## Calculated density and band gap of crystals that contain sodium

The table brings together 14 crystals that contain sodium and their density and band gap, every figure the result of a calculation with PBE, run in VASP.

<table>
<tr><th>crystal</th><th>structure</th><th>density (g/cm³)</th><th>band gap (eV)</th></tr>
<tr><td>NaYF4</td><td>R-3m</td><td>3.62</td><td>6.7</td></tr>
<tr><td>Na2SiO3</td><td>Cmc2_1</td><td>2.54</td><td>3.9</td></tr>
<tr><td>Na2Si2O5</td><td>P4/mmm</td><td>3.38</td><td>1.1</td></tr>
<tr><td>RbNa3F4</td><td>Pm-3m</td><td>2.87</td><td>4.7</td></tr>
<tr><td>NaCuO</td><td>I4/mmm</td><td>3.62</td><td>1.2</td></tr>
<tr><td>KNaGeAs2</td><td>Ima2</td><td>3.23</td><td>0.7</td></tr>
<tr><td>Na2TaNbP4</td><td>C2/m</td><td>4.79</td><td>0.0</td></tr>
<tr><td>KNaPdH4</td><td>I-4m2</td><td>2.47</td><td>2.3</td></tr>
<tr><td>KNaCl2</td><td>P4/mmm</td><td>1.95</td><td>4.7</td></tr>
<tr><td>NaAgAuAs</td><td>Amm2</td><td>8.14</td><td>0.0</td></tr>
<tr><td>NaSnBr2F</td><td>P4/mmm</td><td>3.33</td><td>0.4</td></tr>
<tr><td>NaLiO</td><td>half-Heusler</td><td>2.16</td><td>3.0</td></tr>
<tr><td>NaBTe2</td><td>Amm2</td><td>3.73</td><td>0.0</td></tr>
<tr><td>Na2WSe4</td><td>P-62m</td><td>5.41</td><td>0.2</td></tr>
</table>

Where the band gap is larger, the density is usually lower. One pair that breaks the pattern is NaYF4 and KNaPdH4. Although NaYF4 has a larger band gap (6.7 eV, compared with 2.3 eV for KNaPdH4), its density is higher (3.62 g/cm³, compared with 2.47 g/cm³).

RbNa3F4 and NaLiO break the pattern too: RbNa3F4 has the larger band gap (4.7 eV against 3.0 eV), yet its density, at 2.87 g/cm³, is higher than that of NaLiO (2.16 g/cm³). NaAgAuAs has the highest density in the table, 8.14 g/cm³, and KNaCl2 the lowest density, 1.95 g/cm³. Volumes calculated with PBE tend to be a little larger than measured values, which makes the densities a little too low. It is worth remembering that such calculations say nothing about whether every one of these crystals can be synthesised. Some are known only as predictions.